## Calculated electron affinity, ionisation energy and minimum direct gap of films that contain hydrogen

What follows are 13 films that contain hydrogen with their electron affinity, ionisation energy and minimum direct gap. Every value comes from our own HSE06@PBE calculations in GPAW. Keep in mind that the geometries were taken from a PBE relaxation done beforehand.

```
crystal         crystal structure                    film  electron affinity (eV)  ionisation energy (eV)  minimum direct gap (eV)
CsRbH2(11-20)                R-3m                   6.6 Å                   0.915                    3.64                    2.867
Cs2HF(11-20)                 R-3m                   6.6 Å                   0.733                    3.82                    3.103
SrH2(110)                fluorite                  10.4 Å                   1.482                    3.89                    2.414
RbH(001)                rock salt                  15.1 Å                   0.667                    4.25                    3.905
Cs3HBr2(11-20)              P-6m2                   4.9 Å                   1.029                    4.60                    3.573
Li5H2I3(110)                    –  11 Å, H at the surface                   1.208                    4.70                    3.491
Na4H3F(110)                P4/mmm                  12.0 Å                   0.760                    5.10                    4.392
RbNaHI(110)                  P4mm                   6.1 Å                   1.173                    5.32                    4.200
CaMgH4(001)                P2_1/m                  12.0 Å                   1.624                    5.48                    4.540
CaHF(110)            half-Heusler                  11.6 Å                   0.778                    5.71                    5.296
CaH2(100)                    Pnma                   5.9 Å                   1.678                    6.10                    4.424
CaHCl(11-20)             P6_3/mmc                   3.8 Å                   1.777                    6.39                    4.612
LiHF2(11-20)                 R-3m                   4.6 Å                   1.108                   10.37                    9.262
```

The ionisation energy and the minimum direct gap mostly rise together here, with a few crystals out of step. An exception to watch for is Li5H2I3(110). Its ionisation energy of 4.70 eV is above the 4.25 eV of RbH(001), and still its minimum direct gap (3.491 eV) is smaller than that of RbH(001) (3.905 eV).